The table below lists the minimum direct gaps of 11 crystals of two elements, calculated with LDA in PySCF 2.15.1. The structures themselves were relaxed with HSE06+D3, not with the method used for the values. You can get the mean atomic mass from the formula alone, without any calculation of the crystal.

\begin{tabular}{lrrr}
\hline
crystal & structure & minimum direct gap (eV) & mean atomic mass (u) \\
\hline
InSe & P6\_3/mmc & 0.242 & 96.9 \\
SbS2 & C2/m & 0.664 & 62.0 \\
HfS3 & P2\_1/m & 1.050 & 68.7 \\
NiO2 & CdI2 type & 1.135 & 30.2 \\
AuCl3 & P2\_1/c & 1.233 & 75.8 \\
MoSe2 & P6\_3/mmc & 1.505 & 84.6 \\
SnS2 & R-3m & 1.660 & 60.9 \\
SnS2 & CdI2 type & 1.781 & 60.9 \\
HgCl2 & CdI2 type & 1.968 & 90.5 \\
HgCl2 & Pnma & 2.626 & 90.5 \\
CS2 & rutile & 2.999 & 25.4 \\
\hline
\end{tabular}

In this table, mean atomic mass and minimum direct gap show no clear relation. CS2 has the largest minimum direct gap, 2.999 eV, and InSe the smallest, 0.242 eV. Compare SbS2 and SnS2 (CdI2 type): the mean atomic mass is almost equal (62.0 u against 60.9 u), while the minimum direct gap is 0.664 eV against 1.781 eV.